# Calculated Fermi velocity and mean nearest-neighbour distance of crystals of three elements

Using the unnamed code with PBEsol, we calculated the Fermi velocity and mean nearest-neighbour distance of 9 crystals of three elements. Here are the numbers.

| crystal | structure | mean Fermi velocity (×10⁵ m/s) | mean nearest-neighbour distance (Å) |
|---|---|---|---|
| WMoSi | half-Heusler | 5.050 | 2.564 |
| TaWMo | Fmm2 | 7.771 | 2.713 |
| Hf2CO | P-3m1 | 4.107 | 2.260 |
| Al2PtRu | P4/mmm | 7.754 | 2.602 |
| Ga2CoCu | Heusler | 5.708 | 2.511 |
| TiCo2Ge | Heusler | 2.570 | 2.497 |
| Li2CdAg | F-43m | 9.282 | 2.797 |
| TiTaIr2 | P4/mmm | 4.187 | 2.685 |
| VNiAu | Imm2 | 3.178 | 2.572 |

As a rule of thumb for this table, the higher the Fermi velocity, the larger the mean nearest-neighbour distance, although the trend is not strict. The trend does not hold for Ga2CoCu and TiTaIr2. The Fermi velocity is 5.708 ×10⁵ m/s for Ga2CoCu and 4.187 ×10⁵ m/s for TiTaIr2, while the mean nearest-neighbour distance is 2.511 Å for Ga2CoCu, which is smaller than the 2.685 Å of TiTaIr2. For the mean nearest-neighbour distance, the range runs from 2.260 Å for Hf2CO up to 2.797 Å for Li2CdAg.